Listed here are 9 films that contain hafnium with their ionisation energy and minimum direct gap, each obtained from an LDA calculation in Quantum ESPRESSO. As input, the calculations used structures previously relaxed with PBEsol.

```
crystal           crystal structure                     film  ionisation energy (eV)  minimum direct gap (eV)
HfO2(100)                    rutile                    7.2 Å                    7.86                      3.9
HfTiO4(010)                P2_12_12                   10.1 Å                    7.09                      2.8
Zr3Hf3S4O8(001)                   –    8 Å, S at the surface                    7.08                      2.0
Hf5S2O8(100)                      –   12 Å, S at the surface                    6.68                      1.4
ZrHfO4(001)                       –    8 Å, O at the surface                    6.67                      3.3
Zr3Hf3Se4O8(001)                  –   8 Å, Se at the surface                    6.65                      1.4
HfTeO(11-20)                   P3m1                    8.8 Å                    5.74                      1.1
Hf5Se2O8(100)                     –  12 Å, Se at the surface                    5.48                      0.3
Hf2Sn3O10(001)                    –   8 Å, Hf at the surface                    5.41                      1.6
```

In general, the minimum direct gap is larger where the ionisation energy is higher, with some exceptions. For Zr3Hf3S4O8(001) and ZrHfO4(001), things go the other way: Zr3Hf3S4O8(001) leads in ionisation energy with 7.08 eV against 6.67 eV, but its minimum direct gap is smaller, at 2.0 eV compared with 3.3 eV. In the comparison of HfTeO(11-20) with Hf2Sn3O10(001), we found a further exception. Here HfTeO(11-20) has the higher ionisation energy (5.74 eV versus 5.41 eV for Hf2Sn3O10(001)), and still its minimum direct gap is smaller (1.1 eV versus 1.6 eV).